Table entries give the outward shift of the neighbours, defect formation energy and maximum shift of a host atom for 10 point defects in crystals that contain nitrogen. These values come from PET-OMAD-S calculations carried out in UPET.

```
crystal	crystal structure	defect	mean outward shift of neighbours (Å)	defect formation energy (eV)	max. shift of a host atom (Å)
TiNbCN	C2/m	Ti vacancy, cell of 31 atoms	0.06	5.1	0.124
ZrHfN2	P-6m2	Hf vacancy, cell of 35 atoms	0.12	4.8	0.134
Ti2VCN2	P3m1	Ti vacancy (next to 6 N), cell of 23 atoms	0.06	3.9	0.133
TaWCN	Pmm2	N vacancy, cell of 31 atoms	0.00	3.8	0.028
YInN2	P4/mmm	In-on-Y antisite, cell of 32 atoms	-0.02	3.8	0.058
ZrHf3Ti2N6	C2/m	N vacancy (next to 3 Hf, 1 Ti and 2 Zr), cell of 23 atoms	0.03	3.3	0.083
Ta6CN2	P312	C-on-N antisite (site 1 of 2), cell of 27 atoms	0.00	1.3	0.011
YScIn2N4	P4/mmm	Y-on-Sc antisite, cell of 32 atoms	0.07	0.2	0.090
HfTiN2	Pmmn	Hf-on-Ti antisite, cell of 32 atoms	0.02	0.1	0.041
Ti3AlN4	P-43m	Ti-on-Al antisite, cell of 32 atoms	0.08	-1.2	0.078
```

The table shows a tendency for the outward shift of the neighbours to grow as the maximum shift of a host atom grows. The tendency does not hold for the Ti vacancy in TiNbCN and the Ti-on-Al antisite in Ti3AlN4. Of the two, the Ti vacancy in TiNbCN has the larger maximum shift of a host atom, at 0.124 Å compared with 0.078 Å. Its outward shift of the neighbours, however, is smaller: 0.06 Å compared with 0.08 Å.

Each defect is neutral. The atoms added or removed are exchanged with the pure elements, and the energies refer to this.